**Calculated volume per atom and formation energy for crystals that contain indium**

Calculated with PBEsol in VASP, the volume per atom and formation energy of 10 crystals that contain indium are collected in the table below. Of the quantities shown, the mean atomic mass is the one set by the formula alone.

| crystal | structure | mean atomic mass (u) | volume per atom (Å³) | formation energy (eV/atom) |
|---|---|---|---|---|
| AlGaIn2Sb3As | Pmm2 | 95.82 | 30.13 | -0.101 |
| InAgTeS | I2_12_12_1 | 95.59 | 28.04 | -0.296 |
| InTlP2 | R3m | 95.29 | 26.24 | 0.009 |
| In7Pd2Sn3 | P3m1 | 114.39 | 24.79 | -0.136 |
| In5AgS8 | F-43m | 67.03 | 22.58 | -0.558 |
| In4Ag3Sn | Pm | 112.70 | 22.22 | 0.006 |
| Ga2In2AsN3 | Pmm2 | 60.75 | 15.78 | -0.072 |
| GaInCd4O6 | P2/m | 60.85 | 13.00 | -1.106 |
| ScMn2InO6 | P-3m1 | 36.56 | 11.19 | -2.173 |
| InB5N6 | P31m | 21.08 | 7.09 | -0.863 |

The volume per atom ranges from 7.09 Å³ for InB5N6 to 30.13 Å³ for AlGaIn2Sb3As. Where the volume per atom is larger, the mean atomic mass is usually higher too.

InTlP2 and In4Ag3Sn run against this tendency: InTlP2 has the larger volume per atom (26.24 Å³ against 22.22 Å³), yet its mean atomic mass is lower, 95.29 u against 112.70 u. The comparison of AlGaIn2Sb3As with In7Pd2Sn3 gives one more exception. Although AlGaIn2Sb3As has the larger volume per atom (30.13 Å³ against 24.79 Å³), its mean atomic mass is lower than that of In7Pd2Sn3 (95.82 u against 114.39 u). The volume per atom barely differs between In5AgS8 (22.58 Å³) and In4Ag3Sn (22.22 Å³), while the mean atomic mass does: 67.03 u against 112.70 u. These calculations say nothing about whether each crystal can be made, and some of them exist only on paper.